# Results for films with (001) faces: electron affinity and minimum direct gap

The electron affinity and minimum direct gap shown here for 9 films with (001) faces come from HSE06 calculations run in VASP. Structures used here come from an earlier relaxation with PBE.

| crystal | crystal structure | film | electron affinity (eV) | minimum direct gap (eV) |
|---|---|---|---|---|
| GeSnO4(001) | P2/c | 7.6 Å | 6.260 | 2.3 |
| GaN(001) | rock salt | 6.4 Å | 4.601 | 2.3 |
| PbS(001) | rock salt | 9.0 Å | 3.345 | 1.5 |
| Si(001) | C2/m | 4.7 Å, H-capped | 3.079 | 2.9 |
| TlI(001) | rock salt | 10.7 Å | 2.698 | 3.2 |
| ScAlO3(001) | Pnma | 9.9 Å | 2.290 | 5.2 |
| MgO(001) | rock salt | 4.2 Å | 1.690 | 4.7 |
| LiCl(001) | rock salt | 12.9 Å | 1.013 | 7.1 |
| CsCl(001) | rock salt | 14.2 Å | 0.958 | 5.8 |

Crystals with a larger electron affinity mostly have a smaller minimum direct gap. GeSnO4(001) and PbS(001) go against this tendency. The electron affinity of GeSnO4(001) is larger (6.260 eV against 3.345 eV), but its minimum direct gap is larger (2.3 eV against 1.5 eV). The largest electron affinity in the table belongs to GeSnO4(001) (6.260 eV), the smallest to CsCl(001) (0.958 eV).